# The net spin moment per atom and degree of spin polarisation near the Fermi level of crystals that contain aluminium from calculation

Using VASP, I obtained the net spin moment per atom and degree of spin polarisation near the Fermi level of 6 crystals that contain aluminium at the PBE level. These calculated values are listed in the table. All calculations start from structures that I relaxed previously with PBEsol. I obtained the mean atomic mass from the chemical formula alone, not from the calculations.

```json
[
  {"crystal": "Ce2TiAlO6", "structure": "P4/mmm", "net moment per atom (μB)": 0.3, "mean atomic mass (u)": 45.1, "degree of spin polarisation (%)": 99.01},
  {"crystal": "Al2Co5Cu", "structure": "P3m1", "net moment per atom (μB)": 0.8, "mean atomic mass (u)": 51.5, "degree of spin polarisation (%)": 44.56},
  {"crystal": "Al2Co3Cu3", "structure": "R-3m", "net moment per atom (μB)": 0.4, "mean atomic mass (u)": 52.7, "degree of spin polarisation (%)": 41.56},
  {"crystal": "Mn6AlCuC2", "structure": "P4/mmm", "net moment per atom (μB)": 1.0, "mean atomic mass (u)": 44.4, "degree of spin polarisation (%)": 19.75},
  {"crystal": "Mn6AlAgC2", "structure": "P4/mmm", "net moment per atom (μB)": 1.1, "mean atomic mass (u)": 48.9, "degree of spin polarisation (%)": 13.62},
  {"crystal": "Mn6AlAuC2", "structure": "P4/mmm", "net moment per atom (μB)": 1.1, "mean atomic mass (u)": 57.8, "degree of spin polarisation (%)": 9.59}
]
```

Of the crystals in the table, 3 contain carbon. Their net spin moment per atom averages 1.1 μB, against 0.5 μB for all others. Crystals with a higher degree of spin polarisation near the Fermi level tend to have a smaller net spin moment per atom, although the trend is not strict. This does not hold for Al2Co5Cu and Al2Co3Cu3. Although Al2Co5Cu has the higher degree of spin polarisation near the Fermi level (44.56 % against 41.56 %), its net spin moment per atom (0.8 μB) is larger than that of Al2Co3Cu3 (0.4 μB).